Below are calculated values of band gap, formation energy, mean nearest-neighbour distance and density of states near the Fermi level for 7 crystals that contain sodium. All calculations used WC in SIESTA.

| crystal | structure | band gap (eV) | formation energy (eV/atom) | mean nearest-neighbour distance (Å) | DOS within 0.2 eV of the Fermi level (states/eV per atom) |
|---|---|---|---|---|---|
| NaTi2O4 | Imm2 | 0.00 | −2.92 | 1.94 | 0.17 |
| BaNaSi4 | P2/m | 0.00 | −0.23 | 2.63 | 0.35 |
| Na6TeC | Pmmm | 0.00 | 0.22 | 2.65 | 0.26 |
| Na4MgCu | I422 | 0.00 | 0.19 | 3.05 | 0.41 |
| Na4MgAu | I422 | 0.00 | −0.10 | 3.06 | 0.39 |
| Na4MgAg | I422 | 0.00 | 0.04 | 3.11 | 0.42 |
| BaNa6As | R-3m | 0.00 | −0.10 | 3.15 | 0.45 |

As a rule, the mean nearest-neighbour distance is larger for the crystals whose density of states near the Fermi level is higher. Compare BaNaSi4 and Na6TeC. The density of states near the Fermi level is 0.35 states/eV per atom for BaNaSi4 and 0.26 states/eV per atom for Na6TeC, and the mean nearest-neighbour distance is 2.63 Å for BaNaSi4 and 2.65 Å for Na6TeC. The crystal with the higher density of states near the Fermi level thus has the smaller mean nearest-neighbour distance, against the tendency. For Na4MgCu 3.05 Å, Na4MgAg 3.11 Å, Na4MgAu 3.06 Å, where one element moves down its group, the mean nearest-neighbour distance rises at some steps and falls at others. The mean nearest-neighbour distance is largest for BaNa6As, at 3.15 Å, and smallest for NaTi2O4, at 1.94 Å.